Using PBEsol calculations run in VASP, the gap between filled and empty levels and maximum atomic spin moment were determined for 13 nitrogen vacancies in crystals that contain nitrogen. The results are shown below.

```
crystal     crystal structure                                               defect  gap between filled and empty levels (eV)  max. spin moment of an atom (μB)
Mg2GeSnN4                  Pc            N vacancy (site 2 of 4), cell of 31 atoms                                      0.00                              0.18
Si3N4                    P31c            N vacancy (site 2 of 4), cell of 27 atoms                                      0.00                              0.10
AgCNO                     R3m                          N vacancy, cell of 31 atoms                                      0.00                              0.18
Hf3Ge3N8                   R3  N vacancy (next to 1 Ge and 2 Hf), cell of 27 atoms                                      0.10                              0.25
ZrHf2Si3N8                 P1            N vacancy (site 1 of 8), cell of 27 atoms                                      0.16                              0.10
AlN                         –                   N vacancy, sheet, cell of 31 atoms                                      0.16                              0.03
NaScNCl                   R3m                          N vacancy, cell of 51 atoms                                      0.20                              0.13
Al2GaN3                Cmc2_1            N vacancy (site 2 of 3), cell of 47 atoms                                      0.23                              0.17
Na2LiN3O6                Imm2            N vacancy (2-fold site), cell of 23 atoms                                      0.34                              0.41
Mg3ZnSi4N8                 P1            N vacancy (site 4 of 8), cell of 31 atoms                                      0.37                              0.13
BN                          –                   N vacancy, sheet, cell of 31 atoms                                      0.37                              0.10
LiH2N                     I-4                          N vacancy, cell of 31 atoms                                      0.48                              0.06
NaNO3                    R-3c                          N vacancy, cell of 39 atoms                                      1.11                              0.33
```

No clear relation between the gap between filled and empty levels and the maximum atomic spin moment is apparent in this table. The 3 crystals that contain oxygen have a mean maximum atomic spin moment of 0.31 μB, while the mean for the remaining crystals is 0.12 μB. Among all entries, the largest maximum atomic spin moment is found for the N vacancy in Na2LiN3O6 and the smallest maximum atomic spin moment for the N vacancy in AlN, with values of 0.41 μB and 0.03 μB respectively.